**Defect formation energy and maximum gap near the Fermi level of point defects in crystals that contain germanium**

All values in the table are calculated. They cover the defect formation energy and maximum gap near the Fermi level of 13 point defects in crystals that contain germanium and come from r2SCAN runs in GPAW.

| crystal | crystal structure | defect | defect formation energy (eV) | max. gap near the Fermi level (eV) |
|---|---|---|---|---|
| SiGeO4 | I-4 | Si vacancy, cell of 29 atoms | 12.6 | 4.05 |
| Ge2SiN4 | I-42d | Ge-on-Si antisite, cell of 28 atoms | 2.6 | 3.11 |
| Si5GeN8 | Cc | Si vacancy (site 4 of 5), cell of 27 atoms | 11.6 | 2.83 |
| Zn4Si3GeN8 | P1 | Zn vacancy (site 1 of 4), cell of 31 atoms | 5.3 | 2.81 |
| Si2GeSnO8 | Immm | O vacancy (next to 1 Ge, 1 Si and 1 Sn), cell of 35 atoms | 4.5 | 2.72 |
| Zr2SiGeO8 | I-4 | O vacancy (next to 1 Si), cell of 23 atoms | 6.2 | 2.37 |
| Ge3N4 | P31c | N vacancy (site 4 of 4), cell of 27 atoms | 3.0 | 1.55 |
| Si3Ge3N8 | P-6 | N-on-Ge antisite, cell of 28 atoms | 7.8 | 0.78 |
| SiGe4 | C2/m | Si-on-Ge antisite (site 3 of 4), cell of 30 atoms | 0.0 | 0.69 |
| Si4Ge3Sn | Pmm2 | Ge-on-Sn antisite, cell of 32 atoms | -0.4 | 0.68 |
| SiGe | wurtzite | Ge-on-Si antisite, cell of 36 atoms | 0.1 | 0.65 |
| SiGe2C3 | Cm | H interstitial, cell of 37 atoms | 2.1 | 0.55 |
| Si3Ge | P-4m2 | Cu interstitial, cell of 33 atoms | 1.9 | 0.33 |

At the top end, the Si vacancy in SiGeO4 reaches a defect formation energy of 12.6 eV, and at the bottom end the Ge-on-Sn antisite in Si4Ge3Sn has -0.4 eV. In most cases a crystal with a higher defect formation energy also has a larger maximum gap near the Fermi level. The tendency does not hold for the N-on-Ge antisite in Si3Ge3N8 against the Ge-on-Si antisite in Ge2SiN4: the defect formation energy is higher for the N-on-Ge antisite in Si3Ge3N8 (7.8 eV against 2.6 eV), whereas its maximum gap near the Fermi level is smaller (0.78 eV against 3.11 eV).

Defect energies refer to neutral defects, with atoms exchanged with the pure elements.